Lattice parameter b and density computed for a set of crystals of space group Pmmm

The table below lists the lattice parameter b and density of 10 crystals of space group Pmmm, all calculated with PET-OMat-S+D3(BJ) in UPET.

```
crystal	b (Å)	density (g/cm³)
Ca6As2Br3Cl3	5.85	3.14
ZrGe3O8	6.47	5.74
KAgBr2	6.26	4.41
SiGeSn2O8	6.45	6.05
Rb2CaSnIBr5	5.97	3.63
GeSn3O8	6.65	6.56
Rb2GeSnIBr5	5.85	3.95
Sc6AlInN8	6.29	4.90
ZrTi3O8	6.61	4.51
Rb2SrSnIBr5	6.15	3.57
```

The density and the lattice parameter b mostly rise together here, with a few crystals out of step. Take SiGeSn2O8 (density 6.05 g/cm³, lattice parameter b 6.45 Å) and ZrTi3O8 (density 4.51 g/cm³, lattice parameter b 6.61 Å). The first has the higher density, but its lattice parameter b is smaller, which goes against the trend. For the 4 entries that contain oxygen, the mean lattice parameter b comes to 6.54 Å. For all other entries it is 6.06 Å.